Using MACE-MPA-0 in MACE, the elastic constant C11, elastic constant C12 and formation energy were calculated for 9 crystals of two elements, and these values make up the table below. It should be said that the mean atomic mass does not come from the calculations but simply from the formula of each crystal.

```
crystal              C11 (GPa)  mean atomic mass (u)  C12 (GPa)  formation energy (eV/atom)
K3Sr (Cu3Au type)            6                  51.2          3                        0.10
InCu (CsCl type)            75                  89.2         80                        0.13
Au3Sn (Fm-3m)               81                 177.4         97                       -0.04
ErAl2 (cubic Laves)        162                  73.7         36                       -0.51
ScN (zinc blende)          175                  29.5        125                       -1.66
CaO (rock salt)            202                  28.0         59                       -3.10
ZrO2 (P4_2/mnm)            238                  41.1        166                       -3.48
CuRu (R-3m)                355                  82.3        195                        0.30
AlB2 (P6/mmm)              439                  16.2        193                       -0.07
```

At 195 GPa, the elastic constant C12 of CuRu is the highest in the table, whereas K3Sr has the lowest elastic constant C12, with 3 GPa. There is a tendency in the table for a higher elastic constant C11 to go together with a higher elastic constant C12, even if not every crystal fits it. ErAl2 does not follow this trend, however: its elastic constant C11 is higher than that of InCu (162 GPa against 75 GPa), yet its elastic constant C12, 36 GPa, is lower than the 80 GPa of InCu. This is not the only exception, as the values for CaO and Au3Sn show too: at 202 GPa, the elastic constant C11 of CaO is higher than the 81 GPa of Au3Sn, but the elastic constant C12 of CaO, 59 GPa, is lower than the 97 GPa of Au3Sn.